## Crystals of space group R32 that contain molybdenum: Debye temperature and lattice parameter a

The table below lists the Debye temperature and lattice parameter a of 7 crystals of space group R32 that contain molybdenum. All values were calculated with PET-OMat-S using UPET.

```json
[
  {"crystal": "Nb5Mo3", "elastic Debye temperature (K)": 304.9, "a (Å)": 7.43},
  {"crystal": "Cr3Mo3Sn2", "elastic Debye temperature (K)": 358.6, "a (Å)": 7.08},
  {"crystal": "Cr3Mo3Pb2", "elastic Debye temperature (K)": 251.8, "a (Å)": 7.30},
  {"crystal": "Cr3Mo3Ge2", "elastic Debye temperature (K)": 477.7, "a (Å)": 6.77},
  {"crystal": "Al5Mo", "elastic Debye temperature (K)": 632.5, "a (Å)": 4.94},
  {"crystal": "W5Mo3", "elastic Debye temperature (K)": 360.6, "a (Å)": 7.17},
  {"crystal": "Cr3Ga2Mo3", "elastic Debye temperature (K)": 464.0, "a (Å)": 6.78}
]
```

The lattice parameter a and the Debye temperature tend to move in opposite directions: where the lattice parameter a is larger, the Debye temperature is mostly lower. The tendency is not without exceptions. Compare Nb5Mo3 with Cr3Mo3Pb2: the lattice parameter a of Nb5Mo3, 7.43 Å, is larger than the 7.30 Å of Cr3Mo3Pb2, and yet the Debye temperature of Nb5Mo3, 304.9 K, is higher than that of Cr3Mo3Pb2, 251.8 K.